What follows are calculated minimum direct gap and volume per atom for 10 crystals of space group R3m. I did the calculations in VASP 6.6.1 at the optB86b-vdW level.

| crystal | minimum direct gap (eV) | volume per atom (Å³) |
|---|---|---|
| ZnSnTe2 | 0.584 | 32.903 |
| Al2TeSe | 1.249 | 28.071 |
| ZnSnSe2 | 0.768 | 27.495 |
| GeSnP2 | 0.881 | 27.169 |
| ZnSnS2 | 1.187 | 24.720 |
| Mg2Zn3SeS4 | 1.759 | 21.559 |
| NaSeCN | 3.196 | 21.279 |
| WTeS | 1.581 | 21.225 |
| WS2 | 1.888 | 17.976 |
| NaCNO | 4.620 | 13.910 |

As far as I can see, minimum direct gap tends to drop as volume per atom rises in this set. Compare Al2TeSe with GeSnP2. The volume per atom of Al2TeSe is 28.071 Å³, that of GeSnP2 27.169 Å³, but the minimum direct gap of Al2TeSe, 1.249 eV, is larger than that of GeSnP2, 0.881 eV. For the 4 crystals that contain tin I get a mean minimum direct gap of 0.855 eV, against 2.382 eV for all the others. With a volume per atom of 21.279 Å³, NaSeCN is close to WTeS at 21.225 Å³. Their minimum direct gaps, though, are 3.196 eV and 1.581 eV. The minimum direct gap goes down with each heavier member of the group: ZnSnS2 1.187 eV, ZnSnSe2 0.768 eV, ZnSnTe2 0.584 eV.